In this section we turn to 10 zinc-doped crystals, whose change in volume per atom, distance to the site's neighbours and substitution energy were calculated with PBE using VASP 6.6.1 and are set out in the table below.

| crystal | crystal structure | defect | change in volume (%) | mean distance to neighbours (Å) | substitution energy (eV) |
|---|---|---|---|---|---|
| AlB4PN4 | R3m | Zn-doped, cell of 40 atoms | 1.4 | 1.83 | 3.629 |
| LiTaO3 | R3c | Zn-doped, cell of 40 atoms | 1.0 | 2.21 | 3.359 |
| ScGaCu2O4 | P-3m1 | Zn-doped, cell of 32 atoms | 0.8 | 2.15 | 1.527 |
| Al3Ni2 | P-3m1 | Zn-doped, cell of 30 atoms | 0.0 | 2.68 | 0.803 |
| Al | fcc | Zn-doped, cell of 36 atoms | -0.2 | 2.85 | 0.131 |
| Al3Ga3AsP5 | Cm | Zn-doped, cell of 24 atoms | -0.3 | 2.41 | 1.239 |
| AlIn2AsP2 | P3m1 | Zn-doped, +1.5% biaxial strain in the (0001) plane, cell of 24 atoms | -0.3 | 2.50 | 1.235 |
| Al2B3P5 | R3m | Zn-doped, cell of 30 atoms | -1.1 | 2.28 | 0.551 |
| InCuTe2 | I-42d | Zn-doped, cell of 32 atoms | -1.8 | 2.70 | 0.030 |
| GaIn2As2P | Imm2 | Zn-doped, cell of 30 atoms | -2.2 | 2.48 | 0.440 |

Of the crystals listed, Zn-doped Al has the largest distance to the site's neighbours, 2.85 Å, and Zn-doped AlB4PN4 the smallest, at 1.83 Å. The substitution energy broadly moves against the distance to the site's neighbours, so that crystals whose distance to the site's neighbours is larger tend to have a substitution energy that is lower. A departure from this tendency is seen for Zn-doped Al3Ni2 and Zn-doped GaIn2As2P. Of the two, Zn-doped Al3Ni2 has the larger distance to the site's neighbours, 2.68 Å compared with 2.48 Å, whereas its substitution energy, 0.803 eV, is higher than the 0.440 eV of Zn-doped GaIn2As2P.